We look at 7 point defects in crystals that contain boron in this table. The columns hold the change in volume per atom, substitution energy and distance to the site's neighbours. Every value was calculated with MACE using MACE-MPA-0.

| crystal | crystal structure | defect | change in volume (%) | substitution energy (eV) | mean distance to neighbours (Å) |
|---|---|---|---|---|---|
| BaB6 | Pm-3m | Sr-doped, cell of 28 atoms | -1.167 | -0.2 | 3.11 |
| EuB6 | Pm-3m | Sr-doped, cell of 28 atoms | 0.590 | 0.2 | 3.07 |
| YB2 | P6/mmm | Cl-doped, −1% biaxial strain in the (0001) plane, cell of 24 atoms | 1.980 | 2.3 | 2.32 |
| VB2 | P6/mmm | Cr-doped, cell of 24 atoms | -0.669 | 1.1 | 2.29 |
| BP | zinc blende | Zn-doped, cell of 54 atoms | 1.873 | 2.1 | 2.19 |
| Na3BN2 | P2_1/c | Si-doped, cell of 24 atoms | 6.227 | 2.0 | 1.65 |
| BN | wurtzite | O-doped, −0.75% biaxial strain in the (0001) plane, cell of 36 atoms | -0.218 | -0.6 | 1.63 |

Which crystal has the highest substitution energy? It is Cl-doped YB2, at 2.3 eV. The lowest belongs to O-doped BN, at -0.6 eV. A rough rule holds in this set. A larger change in volume per atom tends to come with a higher substitution energy. Treat it as a tendency only. Not every pair follows the trend. For Sr-doped EuB6 the change in volume per atom is 0.590 % and the substitution energy is 0.2 eV. For Cr-doped VB2 they are -0.669 % and 1.1 eV. So Sr-doped EuB6 has the larger change in volume per atom, but its substitution energy is lower.

The defects are neutral. Their energies are for atoms exchanged with the pure elements.